We calculated the formation energy, mean nearest-neighbour distance and band gap of 8 crystals of space group Ima2 with PBE+D3(BJ). The calculations were run in VASP, and the results are collected in the table below.

```
crystal  formation energy (eV/atom)  mean nearest-neighbour distance (Å)  band gap (eV)
BeBrCl                       −1.326                                 2.08            5.8
BeIBr                        −0.981                                 2.27            4.5
SiSeS                        −0.556                                 2.19            2.0
SiPCl                        −0.160                                 2.20            1.4
GeSeS                        −0.276                                 2.30            1.1
SiAsCl                       −0.085                                 2.30            1.0
SiPBr                        −0.084                                 2.26            1.0
SiPI                          0.019                                 2.34            0.2
```

As a rule, crystals with a larger band gap have a lower formation energy, though the tendency is not strict. SiPCl and GeSeS show an exception. The band gap is larger for SiPCl (1.4 eV, against 1.1 eV for GeSeS), yet the formation energy of SiPCl is higher: −0.160 eV/atom against −0.276 eV/atom. The highest formation energy in the table belongs to SiPI (0.019 eV/atom). The lowest formation energy belongs to BeBrCl (−1.326 eV/atom).